Change in volume per atom and distance to the site's neighbours across nitrogen-doped crystals

Here we collect 13 nitrogen-doped crystals. For each, the change in volume per atom and distance to the site's neighbours were calculated with PBEsol, using GPAW.

| crystal | crystal structure | defect | change in volume (%) | mean distance to neighbours (Å) |
|---|---|---|---|---|
| Ba2SiO4 | Pnma | N-doped, cell of 28 atoms | 0.6 | 1.726 |
| W3MoO12 | P4 | N-doped, cell of 32 atoms | 0.6 | 1.795 |
| KLaTi2O6 | P4/mmm | N-doped, cell of 40 atoms | 0.6 | 1.924 |
| TiGe3O8 | Cmmm | N-doped, cell of 24 atoms | 0.8 | 1.941 |
| Si3C | Pmn2_1 | N-doped, cell of 32 atoms | -0.3 | 1.943 |
| Al2AsP | P-4m2 | N-doped, cell of 32 atoms | -4.0 | 1.997 |
| PbTiO3 | P4mm | N-doped, cell of 30 atoms | -0.1 | 1.999 |
| Si8Ge3C5 | P-4 | N-doped, cell of 32 atoms | -0.3 | 2.044 |
| ZrO2 | P4_2/nmc | N-doped, cell of 24 atoms | 0.7 | 2.082 |
| Zn2Sn3O8 | P6_3mc | N-doped, cell of 26 atoms | 0.2 | 2.084 |
| ZnO | I4/mmm | N-doped, −0.8% biaxial strain in the (001) plane, cell of 32 atoms | 0.1 | 2.090 |
| LuH2 | fluorite | N-doped, cell of 24 atoms | 2.9 | 2.136 |
| SiGe | Imm2 | N-doped, −1% biaxial strain in the (001) plane, cell of 32 atoms | -5.3 | 2.211 |

For the distance to the site's neighbours, the two extremes are N-doped SiGe, at 2.211 Å, and N-doped Ba2SiO4, at 1.726 Å. In this table, the change in volume per atom and the distance to the site's neighbours show no clear relation to each other.